## Results for point defects in crystals that contain sulfur: change in volume per atom and substitution energy

The table below lists the change in volume per atom and substitution energy of 14 point defects in crystals that contain sulfur, all calculated with r2SCAN+D3(BJ) in VASP.

| crystal | crystal structure | defect | change in volume (%) | substitution energy (eV) |
|---|---|---|---|---|
| BiSBr | Pnma | Hf-doped, cell of 24 atoms | −1.40 | −1.84 |
| BiSbTe2S | R3m | Pb-doped, cell of 35 atoms | 0.12 | −0.17 |
| ZrTiSeS3 | P3m1 | Hf-doped, cell of 24 atoms | −0.27 | −0.12 |
| GeS2 | P4_2/nmc | Sn-doped, cell of 24 atoms | 2.16 | −0.01 |
| ZrPtSe2S2 | P3m1 | Br-doped, cell of 24 atoms | 1.31 | 0.27 |
| ZrSnS4 | P3m1 | In-doped, cell of 24 atoms | −1.01 | 0.73 |
| Ga2SeS | R3m | Cl-doped, cell of 28 atoms | −0.95 | 1.16 |
| W4TeSe6S | P3m1 | I-doped, cell of 48 atoms | −0.27 | 1.16 |
| VSnSe2S2 | P-3m1 | Sb-doped, cell of 24 atoms | 0.38 | 1.19 |
| Ta2Se3S | P3m1 | As-doped, cell of 24 atoms | −0.82 | 1.72 |
| TaMoSe2S2 | P-6m2 | P-doped, cell of 24 atoms | 0.14 | 2.18 |
| NbMoSe3S | P3m1 | As-doped, cell of 36 atoms | 0.57 | 2.22 |
| TiMoS4 | R3m | As-doped, cell of 24 atoms | −0.57 | 2.44 |
| Mo4Se7S | P3m1 | Al-doped, cell of 36 atoms | 0.97 | 2.83 |

Al-doped Mo4Se7S has the highest substitution energy in the table, at 2.83 eV, and Hf-doped BiSBr has the lowest substitution energy, at −1.84 eV. The substitution energy and the change in volume per atom do not appear to be related in any systematic way here. The 4 crystals that contain molybdenum have a mean substitution energy of 2.42 eV, compared with 0.41 eV for the rest.

Each defect is neutral, and its energy is defined for atoms exchanged with the pure elements.